## Calculated densities of states near the Fermi level for crystals of space group Pm that contain germanium

The table lists the densities of states near the Fermi level of 7 crystals of space group Pm that contain germanium, calculated with MS2 in VASP 6.6.1. Structures were not relaxed with the method used here but earlier, with PBE. Mean atomic masses come straight from the formula, not from the calculations.

```
crystal      mean atomic mass (u)  DOS within 0.2 eV of the Fermi level (states/eV per atom)
CoNiSi4Ge2                   46.9                                                       0.36
Co2Pd2Si3Ge                  60.9                                                       0.32
Ni2Pd2Si3Ge                  60.9                                                       0.30
Pd2Pt2Si3Ge                  95.0                                                       0.27
Ni2Pt2Si3Ge                  83.1                                                       0.26
Pd3PtSiGe3                   95.0                                                       0.26
Pd2Ir2Si3Ge                  94.3                                                       0.17
```

A higher density of states near the Fermi level mostly goes with a lower mean atomic mass in this table. Compare Pd2Pt2Si3Ge with Ni2Pt2Si3Ge. The density of states near the Fermi level of Pd2Pt2Si3Ge is higher (0.27 states/eV per atom against 0.26 states/eV per atom), while its mean atomic mass is higher (95.0 u against 83.1 u). Of all the crystals listed, CoNiSi4Ge2 has the highest density of states near the Fermi level (0.36 states/eV per atom) and Pd2Ir2Si3Ge the lowest (0.17 states/eV per atom).